### Calculated densities of states near the Fermi level for crystals that contain silver

We ran PBE+D3(BJ) calculations in GPAW for 13 crystals that contain silver, and the table gives their densities of states near the Fermi level. Before these calculations, the structures were relaxed with PBEsol. Mean atomic masses are listed for reference. They follow from the formula alone.

```
crystal     structure  mean atomic mass (u)  DOS within 0.2 eV of the Fermi level (states/eV per atom)
InCuAgSn       Pmn2_1                 101.2                                                      0.357
Ag2Te            Cmce                 114.4                                                      0.093
In2Cu3Ag3        Pmm2                  93.0                                                      0.297
LiAg2F6          P321                  37.4                                                      0.447
La3Ag        P6_3/mmc                 131.2                                                      1.282
Li4ZnAg2Sn        R3m                  53.4                                                      0.270
NaAg4Bi2         R-3m                 124.6                                                      0.284
AgAuSn3            C2                 132.2                                                      0.373
NaAg4Sb2         R-3m                  99.7                                                      0.285
NaAgB2Te4        I422                  82.9                                                      0.087
GaAgTeSe         P3m1                  96.0                                                      0.358
Cu2AgAuSn2       I4mm                 111.6                                                      0.311
InAg3            Pmm2                 109.6                                                      0.286
```

For these crystals, the mean atomic mass and the density of states near the Fermi level show no evident connection. Of all entries, La3Ag has the highest density of states near the Fermi level (1.282 states/eV per atom) and NaAgB2Te4 the lowest density of states near the Fermi level (0.087 states/eV per atom). With a mean atomic mass of 131.2 u for La3Ag and 132.2 u for AgAuSn3, the two are close in mean atomic mass. Their densities of states near the Fermi level, 1.282 states/eV per atom and 0.373 states/eV per atom, are clearly apart.